For 8 crystals of space group P-3m1 that contain carbon, effective electron mass, elastic constant C33 and lattice parameter c were calculated with PBEsol using Quantum ESPRESSO. The results are given below.

| crystal | electron mass (mₑ) | C33 (GPa) | c (Å) |
|---|---|---|---|
| Ti2CN4 | 1.18 | 383 | 7.7591 |
| Hf2CN4 | 1.09 | 339 | 8.0019 |
| Zr2CN4 | 0.79 | 320 | 7.9986 |
| SrAl2C2 | 0.34 | 257 | 6.5335 |
| Rb2PdC2 | 0.42 | 254 | 5.2424 |
| CaAl2C2 | 0.38 | 245 | 6.2012 |
| MgAl2C2 | 0.36 | 228 | 5.7723 |
| Cs2PdC2 | 0.45 | 228 | 5.2536 |

The data show a tendency for effective electron mass to increase with elastic constant C33: entries with a higher elastic constant C33 mostly have a larger effective electron mass. Compared with Cs2PdC2, SrAl2C2 has a higher elastic constant C33 (257 GPa against 228 GPa) but a smaller effective electron mass (0.34 mₑ against 0.45 mₑ), contrary to the tendency. Of the crystals listed, 3 contain nitrogen. Their mean effective electron mass is 1.02 mₑ, against 0.39 mₑ for the others.